**Computed effective electron mass and volume per atom of crystals that contain cadmium**

Below are the effective electron mass and volume per atom of 8 crystals that contain cadmium. These were computed, not measured. We used PBEsol as run in VASP. The mean atomic mass in the table followed directly from each formula. Whether each crystal can be made was not settled by these calculations. Some are paper crystals only.

| crystal | electron mass (mₑ) | volume per atom (Å³) | mean atomic mass (u) |
|---|---|---|---|
| Cd3SiO5 (P4/nmm) | 0.241 | 12.96 | 49.48 |
| CdZnS2 (Cm) | 0.144 | 21.89 | 60.48 |
| BeCd2SeS2 (Imm2) | 0.162 | 21.73 | 62.82 |
| Cd4Si3GeAs4P4 (P1) | 0.091 | 22.61 | 64.38 |
| MgZn2CdSe4 (Cm) | 0.105 | 24.77 | 72.92 |
| Cd8TeSe4S3 (R3m) | 0.060 | 27.60 | 89.93 |
| Cd2PbTe3 (P3m1) | 0.184 | 37.81 | 135.80 |
| CdPb3Te2Se2 (P2_1/m) | 0.153 | 29.25 | 143.39 |

Cd2PbTe3 had the largest volume per atom in the table, 37.81 Å³. Cd3SiO5 had the smallest, 12.96 Å³. A higher mean atomic mass generally went with a larger volume per atom. This was a tendency, not a strict rule. Compare BeCd2SeS2 with CdZnS2. The mean atomic mass of BeCd2SeS2 was 62.82 u, that of CdZnS2 was 60.48 u. The volume per atom came to 21.73 Å³ and 21.89 Å³. So the volume per atom of BeCd2SeS2 was smaller, against the tendency.